For 11 crystals of four elements, we calculated the formation energy and effective electron mass. The calculations used PBE and were carried out in the unnamed plane-wave code.

| crystal | formation energy (eV/atom) | electron mass (mₑ) |
|---|---|---|
| Ca2ZrHfO6 (I4/m) | -3.254 | 0.9 |
| Sr2ZrSnO6 (P4/mcc) | -2.743 | 0.4 |
| ScAl2InO6 (R3) | -2.700 | 0.4 |
| Al3GaIn4O12 (R3) | -2.056 | 0.2 |
| ScZn4InO7 (P6_3/mmc) | -1.805 | 0.2 |
| AlGaTeO6 (P-42_1m) | -1.761 | 0.3 |
| Al3GaIn4S12 (R3) | -0.692 | 0.1 |
| YGaInN3 (Cc) | -0.579 | 0.3 |
| Al5GaSb2As4 (Cm) | -0.352 | 0.1 |
| YGa2InN4 (Cm) | -0.267 | 0.1 |
| Ge3PbTeSe3 (Cm) | -0.225 | 0.2 |

- At the top of the formation energy scale sits Ge3PbTeSe3, with -0.225 eV/atom. At the bottom sits Ca2ZrHfO6, with -3.254 eV/atom.
- The effective electron mass and the formation energy mostly pull in opposite directions. A larger effective electron mass usually comes with a lower formation energy.
- Ge3PbTeSe3 and Al3GaIn4S12 go against this tendency. Ge3PbTeSe3 has the larger effective electron mass, 0.2 mₑ against 0.1 mₑ. Yet its formation energy is higher, -0.225 eV/atom against -0.692 eV/atom.
- The 6 crystals that contain oxygen have a mean formation energy of -2.386 eV/atom. The others average -0.423 eV/atom.

Not all of these crystals are known to be makeable. Calculations of this kind cannot settle that, and some exist only on paper.